Here are 10 crystals of space group R3m that contain tellurium, each with its density of states near the Fermi level, density, lattice parameter a and formation energy. The numbers come from calculations with rev-vdW-DF2, run in CP2K 2026.2.

| crystal | DOS within 0.2 eV of the Fermi level (states/eV per atom) | density (g/cm³) | a (Å) | formation energy (eV/atom) |
|---|---|---|---|---|
| Al2TeSe2 | 0.2 | 4.71 | 3.79 | -0.634 |
| AlGaTeSe2 | 0.3 | 5.30 | 3.79 | -0.500 |
| Sc2Ge2Te5 | 0.2 | 5.40 | 4.11 | -0.713 |
| GaAsTeSe2 | 0.2 | 5.75 | 3.91 | -0.167 |
| Ga2TeSe2 | 0.3 | 5.84 | 3.82 | -0.341 |
| InGe2SbTe5 | 0.3 | 5.98 | 4.28 | -0.162 |
| In2Te2S | 0.3 | 6.02 | 4.15 | -0.423 |
| GaGe2BiTe5 | 0.3 | 6.39 | 4.23 | -0.203 |
| Cd4SnTe4Se | 0.2 | 6.70 | 4.34 | -0.336 |
| Hg4SnTe4Se | 0.4 | 8.67 | 4.34 | -0.113 |

In most cases, the crystals with the higher density also show the larger lattice parameter a. Compare Ga2TeSe2 with Sc2Ge2Te5. The density is 5.84 g/cm³ for Ga2TeSe2 and 5.40 g/cm³ for Sc2Ge2Te5. The lattice parameter a is 3.82 Å for Ga2TeSe2 and 4.11 Å for Sc2Ge2Te5. So Ga2TeSe2 has the higher density but the smaller lattice parameter a. The mean lattice parameter a comes to 3.94 Å for the 4 crystals that contain gallium. It comes to 4.17 Å for all the others.